Calculations with PBE in VASP 6.6.1 were carried out for 6 crystals that contain vanadium, and the resulting formation energy and net spin moment per atom are tabulated below.

| crystal | structure | formation energy (eV/atom) | net moment per atom (μB) |
|---|---|---|---|
| V2Fe3Co6W | R3m | −0.09 | 0.615 |
| V3Fe3B | Fd-3m | −0.14 | 0.517 |
| VMo2As | I-42m | −0.18 | 0.000 |
| La4VAl15 | R-3m | −0.21 | 0.076 |
| YVCo3Si | P6/mmm | −0.44 | 0.000 |
| Sc4V3As3 | P6_3mc | −0.49 | 0.000 |

The formation energy ranges from −0.49 eV/atom for Sc4V3As3 to −0.09 eV/atom for V2Fe3Co6W. As a rule, though not without exceptions, the formation energy is higher for those crystals whose net spin moment per atom is larger. The trend does not hold for La4VAl15 and VMo2As: although La4VAl15 has the larger net spin moment per atom of the two (0.076 μB against 0.000 μB), its formation energy of −0.21 eV/atom is lower than the −0.18 eV/atom of VMo2As.